Calculations with PBE, performed in VASP, provide the ionisation energy, band gap and electron affinity of the 7 films that contain gallium shown below.

| crystal | crystal structure | film | ionisation energy (eV) | band gap (eV) | electron affinity (eV) |
|---|---|---|---|---|---|
| GaAlAs2(100) | C2 | 20.3 Å | 5.11 | 1.00 | 4.109 |
| Ga4In2AsP4N(100) | – | 8 Å, N at the surface | 5.18 | 0.96 | 4.216 |
| Ga3As2N(100) | Imm2 | 7.6 Å | 5.19 | 1.16 | 4.029 |
| GaInN2(100) | Pmn2_1 | 10.2 Å | 5.45 | 0.75 | 4.694 |
| AlGa2P3(010) | Imm2 | 5.8 Å | 5.58 | 0.48 | 5.101 |
| Ga3InN4(010) | Cm | 6.6 Å | 5.63 | 1.16 | 4.468 |
| Ga2S3(010) | Cc | 6.6 Å | 6.10 | 1.98 | 4.122 |

Values of the band gap extend from 1.98 eV in the case of Ga2S3(010) to 0.48 eV in the case of AlGa2P3(010). As a rule, though with some exceptions, the electron affinity is smaller for crystals whose band gap is larger. Compared with GaAlAs2(100), Ga3InN4(010) has a larger band gap (1.16 eV versus 1.00 eV) but a larger electron affinity (4.468 eV versus 4.109 eV), contrary to the general pattern.